The mean nearest-neighbour distance and density of selected crystals of space group Amm2, as calculated

For 7 crystals of space group Amm2, we report the mean nearest-neighbour distance and density as obtained from calculations with GFN1-xTB, run in tblite 0.8.0. The mean atomic mass is included for reference and comes from the formula, not from the calculations.

\begin{tabular}{lrrr}
\hline
crystal & mean nearest-neighbour distance (Å) & density (g/cm³) & mean atomic mass (u) \\
\hline
AlB5P6 & 1.9076 & 2.10 & 22.2 \\
B6PN5 & 1.4882 & 2.37 & 13.8 \\
B6AsN5 & 1.4912 & 3.03 & 17.5 \\
B6SbN5 & 1.5104 & 3.42 & 21.4 \\
Si3Ge5 & 2.4578 & 3.97 & 55.9 \\
Ga3AlAs4 & 2.4580 & 4.75 & 67.0 \\
CoRu7 & 2.6306 & 11.74 & 95.8 \\
\hline
\end{tabular}

Sorted by mean nearest-neighbour distance, the crystals appear in precisely the same sequence as when sorted by mean atomic mass. The mean nearest-neighbour distance ranges from 1.4882 Å for B6PN5 up to 2.6306 Å for CoRu7. The mean nearest-neighbour distance increases throughout the series B6PN5 1.4882 Å, B6AsN5 1.4912 Å, B6SbN5 1.5104 Å, in which only one element changes, going down its group.